### The minimum direct gap, volume per atom, effective hole mass and formation energy of some crystals of four elements

We calculated the minimum direct gap, volume per atom, effective hole mass and formation energy of 10 crystals of four elements with PBE. The calculations were run in the unnamed plane-wave code. The results are in the table.

| crystal | structure | minimum direct gap (eV) | volume per atom (Å³) | hole mass (mₑ) | formation energy (eV/atom) |
|---|---|---|---|---|---|
| Rb2Cd2I3Cl3 | P-4m2 | 0.9 | 36.63 | 0.63 | -1.21 |
| ZnPbTeSe | P3m1 | 0.9 | 33.70 | 0.40 | -0.39 |
| Zn3Cd2Te3Se2 | Cm | 0.6 | 29.49 | 0.16 | -0.53 |
| SrLa4PbO8 | Amm2 | 3.3 | 18.00 | 2.75 | -2.88 |
| NaLaZr2O6 | Cm | 3.8 | 14.34 | 1.51 | -3.14 |
| YAlGa4N6 | Cm | 2.1 | 12.50 | 1.51 | -0.72 |
| Hf2SiSnO8 | I-4m2 | 3.4 | 12.27 | 3.72 | -2.69 |
| Ti2Ge3SnO9 | P4/mmm | 2.1 | 12.25 | 1.37 | -1.63 |
| Zn2Ga2CdO6 | R3m | 0.4 | 12.19 | 1.00 | -1.46 |
| Zr2HfSnO8 | I-42m | 3.7 | 11.63 | 1.60 | -2.92 |

The formation energy and the minimum direct gap tend to move in opposite directions. A crystal with a higher formation energy usually has a smaller minimum direct gap. ZnPbTeSe does not fit the trend when compared with Zn2Ga2CdO6. It has the higher formation energy of the two (-0.39 eV/atom and -1.46 eV/atom). However, its minimum direct gap is larger (0.9 eV and 0.4 eV). The 6 crystals that contain oxygen have a mean formation energy of -2.45 eV/atom. For the rest, the mean is -0.71 eV/atom. Of all the crystals, ZnPbTeSe has the highest formation energy (-0.39 eV/atom). NaLaZr2O6 has the lowest formation energy (-3.14 eV/atom).